## The density of states near the Fermi level, defect formation energy and maximum shift of a host atom of oxygen vacancies in crystals that contain oxygen from calculation

The calculations used PBE as implemented in Quantum ESPRESSO 7.5. They were carried out for 6 oxygen vacancies in crystals that contain oxygen. The table gives the resulting density of states near the Fermi level, defect formation energy and maximum shift of a host atom.

```
crystal     crystal structure                                      defect  DOS within 0.4 eV of the Fermi level (states/eV per atom)  defect formation energy (eV)  max. shift of a host atom (Å)
CuO                  P4_2/mmc                 O vacancy, cell of 31 atoms                                                       0.59                           0.7                          0.153
RuO2                 P4_2/mnm                 O vacancy, cell of 23 atoms                                                       0.73                           2.0                          0.056
Ir3RuO8                  Cmmm   O vacancy (site 2 of 3), cell of 23 atoms                                                       0.49                           3.3                          0.223
HfIrRu2O8                Pmmm  O vacancy (next to 3 Ru), cell of 23 atoms                                                       0.57                           3.6                          0.207
Ba3Ti2TaO9             P4/mmm   O vacancy (site 4 of 4), cell of 29 atoms                                                       0.33                           5.8                          0.189
Sr3Ti2NbO9             P4/mmm   O vacancy (site 3 of 4), cell of 29 atoms                                                       0.29                           6.1                          0.110
```

The O vacancy in Sr3Ti2NbO9 has the highest defect formation energy of the table, 6.1 eV. The O vacancy in CuO has the lowest, 0.7 eV. Where the density of states near the Fermi level is higher, the defect formation energy is mostly lower. An exception appears with the O vacancy in RuO2 and the O vacancy in CuO. With 0.73 states/eV per atom, the O vacancy in RuO2 has the higher density of states near the Fermi level, while the O vacancy in CuO has 0.59 states/eV per atom. The defect formation energy of the O vacancy in RuO2, 2.0 eV, is higher than the 0.7 eV of the O vacancy in CuO. All defects are taken as neutral. Atoms are exchanged with the pure elements.